For 12 crystals of space group C2/m that contain oxygen, the bulk modulus, mean nearest-neighbour distance and transverse speed of sound were calculated with SevenNet-l3i5 using SevenNet 0.13.0, and the results are given below.

```
crystal,bulk modulus (GPa),mean nearest-neighbour distance (Å),transverse speed of sound (km/s)
Mg6ZnO7,143.48,2.123,4.8
Mg5ZnSi2O10,139.34,1.813,4.4
TiV3O8,218.67,1.933,4.4
Mg4ZrSiO8,139.64,1.922,4.3
HfTiSn2O8,189.72,2.025,3.7
Zr3Hf2O10,238.35,2.203,3.6
Mg4Cd3O7,138.93,2.138,3.4
LaYSi2O7,120.27,1.769,3.0
MgSb2O6,95.06,1.965,2.8
NaCuO2,64.05,1.992,2.6
La2YAg3O6,97.67,2.151,2.1
Sr2AgAuO4,74.30,2.192,2.1
```

Where the bulk modulus is higher, the transverse speed of sound is usually higher too. Against this tendency, Zr3Hf2O10 combines a higher bulk modulus than Mg5ZnSi2O10 (238.35 GPa against 139.34 GPa) with a transverse speed of sound that is lower (3.6 km/s against 4.4 km/s).